Using SIESTA 5.4.2 with LDA, volume per atom and band gap were calculated for 16 crystals that contain cadmium. The table gives the results. Mean atomic mass follows from the chemical formula alone and is given for comparison.

| crystal | volume per atom (Å³) | band gap (eV) | mean atomic mass (u) |
|---|---|---|---|
| ZnCd3O4 (P-6m2) | 13.9 | 0.00 | 58.3 |
| CdO (wurtzite) | 15.7 | 0.00 | 64.2 |
| Cd2SeS (Amm2) | 21.8 | 0.00 | 84.0 |
| MgCdTe2 (P-3m1) | 26.2 | 0.00 | 98.0 |
| LiCdPtSn (F-43m) | 16.8 | 0.00 | 108.3 |
| CdHgS2 (P6_3mc) | 24.7 | 0.30 | 94.3 |
| SrCdSbF (P4/nmm) | 21.6 | 0.83 | 85.2 |
| Zn3CdHgS5 (R3m) | 21.2 | 0.90 | 66.9 |
| CdPbSe2 (P6_3mc) | 28.9 | 0.95 | 119.4 |
| Zn2CdSe2S (P3m1) | 22.8 | 1.25 | 72.2 |
| MgZnCdTeSe2 (Cmc2_1) | 26.5 | 1.26 | 81.3 |
| CdZnS2 (P-4m2) | 21.4 | 1.54 | 60.5 |
| Mg5CdO6 (P-6m2) | 11.8 | 1.88 | 27.5 |
| Cd2HgF6 (Immm) | 12.8 | 2.06 | 59.9 |
| Cd2HgF6 (C2/c) | 12.8 | 2.08 | 59.9 |
| MgGa4CdO8 (F-43m) | 10.8 | 2.40 | 38.8 |

Sorting by volume per atom puts the crystals roughly, but not strictly, in order of rising mean atomic mass. Not every pair fits. Zn2CdSe2S has 22.8 Å³ for the volume per atom and LiCdPtSn has 16.8 Å³, but the mean atomic mass of Zn2CdSe2S (72.2 u) is lower than that of LiCdPtSn (108.3 u). Between MgGa4CdO8 (10.8 Å³) and CdPbSe2 (28.9 Å³) lies the whole spread of volume per atom in this table.